Calculated volume per atom and density for crystals that contain yttrium

This record gives calculated volume per atom and density for 11 crystals that contain yttrium. The calculations were run in VASP with PBE. No calculation was needed for the mean atomic mass, which followed from the formula.

```
crystal   structure  volume per atom (Å³)  mean atomic mass (u)  density (g/cm³)
Sr3Y     Cu3Au type                 47.68                  87.9              3.1
GdY2O2       P6/mmm                 31.12                  73.4              3.9
Y4N3         P6/mmm                 30.57                  56.8              3.1
YAlSe3       P4/mmm                 28.02                  70.6              4.2
YZn       rock salt                 26.01                  77.1              4.9
LuYO          P-3m1                 23.09                  93.3              6.7
Y2Ta2F        P-6m2                 23.00                 111.7              8.1
YTaP2         P-6m2                 22.73                  83.0              6.1
YS        rock salt                 21.10                  60.5              4.8
YRh       CsCl type                 20.22                  95.9              7.9
YAl2N3         Cmmm                 12.23                  30.8              4.2
```

- As a rule, where the density was higher, the mean atomic mass was higher too.
- The trend did not hold for YS compared with Sr3Y. Although YS had the higher density (4.8 g/cm³ versus 3.1 g/cm³), its mean atomic mass (60.5 u) was lower than that of Sr3Y (87.9 u).
- Sr3Y was the less dense of the two even though its atoms were heavier. Each atom took up more room, 47.68 Å³ against 21.10 Å³ for YS, and since density is mean atomic mass over volume per atom, this accounted for the difference.

Volumes from PBE tended to be a little too large, so the densities came out slightly low.